The 12 crystals that contain niobium in the table below were treated with revPBE in FLEUR, and their calculated density of states near the Fermi level and Fermi velocity are listed. The geometries were taken from earlier relaxations performed with PBEsol. The mean atomic mass given in the table is derived from the composition alone and is not a result of the calculations.

```
crystal  structure  DOS within 0.2 eV of the Fermi level (states/eV per atom)  mean atomic mass (u)  mean Fermi velocity (×10⁵ m/s)
NbWMo         P3m1                                                       0.49                124.23                           7.673
NbWMo2     Heusler                                                       0.49                117.16                           6.931
NbH2      fluorite                                                       0.33                 31.64                           5.337
NbRe          Cmme                                                       0.80                139.56                           5.193
NbVSi2        Pmmm                                                       0.64                 50.00                           4.940
NbN      NiAs type                                                       0.20                 53.46                           4.749
NbRu        P4/mmm                                                       1.16                 96.99                           4.659
HfNbSi        P3m1                                                       0.61                 99.83                           4.498
NbNiSi2       Pmmm                                                       0.50                 51.94                           4.215
TiNbRu2     P4/mmm                                                       0.75                 85.73                           3.543
NbRu     CsCl type                                                       1.53                 96.99                           3.455
ErNb       WC type                                                       3.49                130.08                           1.250
```

Values of the Fermi velocity range from 1.250 ×10⁵ m/s for ErNb to 7.673 ×10⁵ m/s for NbWMo. A higher Fermi velocity is, on the whole, accompanied by a lower density of states near the Fermi level. This tendency is not without exceptions. NbRe has a higher Fermi velocity than NbNiSi2 (5.193 ×10⁵ m/s against 4.215 ×10⁵ m/s), yet its density of states near the Fermi level is higher (0.80 states/eV per atom against 0.50 states/eV per atom).